Tungsten-doped crystals: substitution energy, change in volume per atom, density of states near the Fermi level and distance to the site's neighbours

For each of 14 tungsten-doped crystals, the table shows the substitution energy, change in volume per atom, density of states near the Fermi level and distance to the site's neighbours. These are calculated values (PBEsol, the unnamed code).

```
crystal   crystal structure                                                               defect  substitution energy (eV)  change in volume (%)  DOS within 0.4 eV of the Fermi level (states/eV per atom)  mean distance to neighbours (Å)
TiC               rock salt                                            W-doped, cell of 32 atoms                     0.857                   0.0                                                       0.20                             2.14
TiTaC2                 R-3m                                            W-doped, cell of 32 atoms                     1.532                  −0.5                                                       0.30                             2.18
Cu3SbSe4              I-42m                                            W-doped, cell of 32 atoms                     0.672                  −1.5                                                       0.34                             2.37
NbB2                 P6/mmm                                            W-doped, cell of 54 atoms                     1.904                  −0.3                                                       0.35                             2.42
MoN                P6_3/mmc  W-doped, −0.8% biaxial strain in the (0001) plane, cell of 32 atoms                     0.193                   0.1                                                       0.40                             2.11
BaSi2             CdI2 type                                            W-doped, cell of 27 atoms                     3.967                  −2.8                                                       0.47                             2.72
Ti2MoSi2             P4/mbm                                            W-doped, cell of 30 atoms                     0.219                  −0.1                                                       0.50                             2.55
Cu3BiSe4              I-42m                                            W-doped, cell of 32 atoms                     0.785                  −2.1                                                       0.50                             2.37
ZrCo2Si2             I4/mmm                                            W-doped, cell of 25 atoms                     3.237                  −1.8                                                       0.58                             2.92
VIr3             Cu3Au type                                            W-doped, cell of 32 atoms                     0.681                   0.7                                                       0.67                             2.70
ScAl              CsCl type                                            W-doped, cell of 32 atoms                     2.090                  −1.1                                                       0.67                             2.82
VIr                  P4/mmm                                            W-doped, cell of 32 atoms                     0.480                   0.7                                                       1.02                             2.70
TaCo3            Cu3Au type                                            W-doped, cell of 32 atoms                     0.565                  −0.4                                                       1.03                             2.51
Nb3Pt                 Pm-3n                                            W-doped, cell of 32 atoms                     0.605                  −0.4                                                       1.09                             2.96
```

The density of states near the Fermi level is highest for W-doped Nb3Pt (1.09 states/eV per atom) and lowest for W-doped TiC (0.20 states/eV per atom). Ordering the crystals by rising distance to the site's neighbours puts them roughly in order of rising density of states near the Fermi level too.

W-doped BaSi2 and W-doped TaCo3 are an exception. W-doped BaSi2 has a larger distance to the site's neighbours than W-doped TaCo3 (2.72 Å and 2.51 Å), but a lower density of states near the Fermi level (0.47 states/eV per atom and 1.03 states/eV per atom). W-doped ZrCo2Si2 and W-doped VIr break the pattern too. With 2.92 Å, W-doped ZrCo2Si2 has the larger distance to the site's neighbours of the two, while W-doped VIr has 2.70 Å. Even so, W-doped ZrCo2Si2 has the lower density of states near the Fermi level: 0.58 states/eV per atom, compared with 1.02 states/eV per atom for W-doped VIr. In the table, 3 crystals contain titanium. Their mean density of states near the Fermi level is 0.33 states/eV per atom, compared with 0.65 states/eV per atom for the rest. Compare W-doped BaSi2 and W-doped VIr. Their distance to the site's neighbours is nearly equal, 2.72 Å and 2.70 Å, while their density of states near the Fermi level clearly differs, 0.47 states/eV per atom and 1.02 states/eV per atom. Each defect is neutral, and any atom that is added or removed comes from or goes to the pure element.